On the minimum direct gap, volume per atom and formation energy of crystals of three elements

Calculations with PBE in VASP 6.6.1 provide the minimum direct gap, volume per atom and formation energy of 8 crystals of three elements, which are set out in the table below. It should be kept in mind that the mean atomic mass is determined by the formula and is not an outcome of the calculations.

```
crystal    structure  minimum direct gap (eV)  volume per atom (Å³)  formation energy (eV/atom)  mean atomic mass (u)
SiBi12O20        I23                      2.7                  16.4                     -1.3786                 86.54
LiAuO           Fddd                      0.7                  13.3                     -0.9413                 73.30
CdSnO2          I4mm                      0.9                  18.9                     -1.1869                 65.78
Zn5TeS4        I-4m2                      1.1                  21.9                     -0.6981                 58.27
SnSiO4          Pnc2                      2.2                  10.3                     -1.9957                 35.13
ZnSO4           Pnma                      3.8                  12.0                     -1.4042                 26.91
CaCO3           Pnma                      4.7                  12.9                     -2.2947                 20.02
AlB4N5           R3m                      3.9                   6.9                     -0.9976                 14.03
```

Within this set, CaCO3 has the largest minimum direct gap, at 4.7 eV, whereas LiAuO has the smallest minimum direct gap, at 0.7 eV. The mean atomic mass and the minimum direct gap tend to run in opposite directions here: a higher mean atomic mass usually goes together with a smaller minimum direct gap. SiBi12O20 runs against this tendency: its mean atomic mass of 86.54 u is higher than that of CdSnO2 (65.78 u), yet its minimum direct gap, 2.7 eV, is larger than the 0.9 eV found for CdSnO2.